For 6 crystals that contain silicon we ran PBE0 calculations in Quantum ESPRESSO. The table shows the resulting minimum direct gaps. The crystal structures had been relaxed with r2SCAN before these calculations. The mean atomic mass in the table is not a calculated result. It follows directly from the formula.

```
crystal  structure  minimum direct gap (eV)  mean atomic mass (u)
FeSi         P2_13                    1.972                 41.97
TiSi3O8       P2/m                    3.567                 21.68
TiSiN2O         Cc                    4.541                 23.99
TiSi2O6         C2                    6.990                 22.23
HfSi2O6         C2                    7.931                 36.74
ZrSi2O6         C2                    7.964                 27.04
```

In this table there is no clear relation between mean atomic mass and minimum direct gap. ZrSi2O6 comes out on top in minimum direct gap, at 7.964 eV, while FeSi sits at the bottom with 1.972 eV.